Calculated values of minimum direct gaps for 8 crystals that contain niobium follow. Method: PBE+D2. Program: Quantum ESPRESSO. Geometries come from a prior relaxation with PBEsol. The formula, not the calculation, gives the mean atomic mass.

| crystal | minimum direct gap (eV) | mean atomic mass (u) |
|---|---|---|
| NbInO4 (P2/c) | 3.5 | 45.29 |
| Nb2O5 (Pmm2) | 2.2 | 37.97 |
| Nb2O5 (I4/mmm) | 1.1 | 37.97 |
| Nb2O5 (Pbam) | 2.6 | 37.97 |
| LiNbO3 (R-3) | 4.0 | 29.57 |
| NaNbO3 (Cmcm) | 1.9 | 32.78 |
| ScNbO4 (P2/c) | 3.6 | 33.64 |
| Nb2O5 (P2/m) | 2.6 | 37.97 |

The minimum direct gap shows no clear dependence on the mean atomic mass in these data. The largest minimum direct gap belongs to LiNbO3 (4.0 eV), the smallest minimum direct gap to Nb2O5 (I4/mmm) (1.1 eV).